## Calculated volume per atom and net spin moment per atom of crystals of four elements

I computed the volume per atom and net spin moment per atom of 16 crystals of four elements at the PBE+U level with VASP 6.6.1, and the table below summarizes the values. Unlike the other columns, the mean atomic mass was not calculated but obtained from the formula.

```json
[
  {"crystal": "Li2CoO2F", "structure": "P-3m1", "volume per atom (Å³)": 8.2, "net moment per atom (μB)": 0.00, "mean atomic mass (u)": 21},
  {"crystal": "Mg3MnNi3O8", "structure": "R-3m", "volume per atom (Å³)": 10.0, "net moment per atom (μB)": 0.20, "mean atomic mass (u)": 29},
  {"crystal": "VAl3Cu3O8", "structure": "R-3m", "volume per atom (Å³)": 10.0, "net moment per atom (μB)": 0.07, "mean atomic mass (u)": 30},
  {"crystal": "Li4V3Mn3O12", "structure": "F222", "volume per atom (Å³)": 10.3, "net moment per atom (μB)": 0.73, "mean atomic mass (u)": 24},
  {"crystal": "V3NiO6F2", "structure": "Amm2", "volume per atom (Å³)": 10.9, "net moment per atom (μB)": 0.42, "mean atomic mass (u)": 29},
  {"crystal": "NaLuCo6O8", "structure": "R-3", "volume per atom (Å³)": 11.3, "net moment per atom (μB)": 0.00, "mean atomic mass (u)": 42},
  {"crystal": "Na4FeB2O6", "structure": "Pnnm", "volume per atom (Å³)": 12.6, "net moment per atom (μB)": 0.31, "mean atomic mass (u)": 20},
  {"crystal": "Mn3Ag2BiO8", "structure": "R-3m", "volume per atom (Å³)": 12.9, "net moment per atom (μB)": 0.71, "mean atomic mass (u)": 51},
  {"crystal": "VNiOF5", "structure": "P3_2", "volume per atom (Å³)": 13.1, "net moment per atom (μB)": 0.08, "mean atomic mass (u)": 28},
  {"crystal": "Na2Co2O3F2", "structure": "C2", "volume per atom (Å³)": 14.8, "net moment per atom (μB)": 0.00, "mean atomic mass (u)": 28},
  {"crystal": "Na4Mn3Ag2O6", "structure": "C2/c", "volume per atom (Å³)": 14.9, "net moment per atom (μB)": 0.00, "mean atomic mass (u)": 38},
  {"crystal": "KHf2NiF11", "structure": "C2/m", "volume per atom (Å³)": 15.3, "net moment per atom (μB)": 0.13, "mean atomic mass (u)": 44},
  {"crystal": "RbMnP3O9", "structure": "R3", "volume per atom (Å³)": 17.0, "net moment per atom (μB)": 0.00, "mean atomic mass (u)": 27},
  {"crystal": "KCdFeF6", "structure": "Imma", "volume per atom (Å³)": 17.1, "net moment per atom (μB)": 0.00, "mean atomic mass (u)": 36},
  {"crystal": "Rb2K2Co3O5", "structure": "P-1", "volume per atom (Å³)": 17.3, "net moment per atom (μB)": 0.00, "mean atomic mass (u)": 42},
  {"crystal": "Cs2RbMnF5", "structure": "P4/mbm", "volume per atom (Å³)": 24.0, "net moment per atom (μB)": 0.56, "mean atomic mass (u)": 56}
]
```

In this table I see no clear relation between the net spin moment per atom and the volume per atom. Separating the 4 crystals that contain cobalt from the rest gives mean net spin moments per atom of 0.00 μB and 0.27 μB, respectively.